**The volume per atom and formation energy of selected crystals that contain bromine, as calculated**

What follows is a table of volume per atom and formation energy for 7 crystals that contain bromine, computed with UPET at the PET-OMat-S+D3(BJ) level. The column with the mean atomic mass is taken from the formula of each crystal rather than from the calculations.

```
crystal,structure,volume per atom (Å³),mean atomic mass (u),formation energy (eV/atom)
Rb2SnPbBr6,P4/mmm,40.083,97.6,-1.447
CsRbTl2BrCl5,Imm2,35.549,88.4,-1.529
Cs2V2I3Br3,P-3m1,35.246,98.8,-1.316
CsHgBr3,cubic perovskite,35.184,114.6,-1.256
KAgBr2,Pmmm,28.901,76.7,-1.206
Nb2Br5Cl3,Cm,27.676,69.2,-1.286
H2C9S2Br2N2,P-1,14.184,21.3,0.075
```

As a rule, though not without exceptions, the crystals whose volume per atom is larger are those whose formation energy is lower. Set against CsRbTl2BrCl5, Rb2SnPbBr6 breaks the pattern: with 40.083 Å³ its volume per atom is larger than the 35.549 Å³ of CsRbTl2BrCl5, but with −1.447 eV/atom its formation energy is higher than the −1.529 eV/atom of CsRbTl2BrCl5. The formation energy ranges from −1.529 eV/atom for CsRbTl2BrCl5 up to 0.075 eV/atom for H2C9S2Br2N2.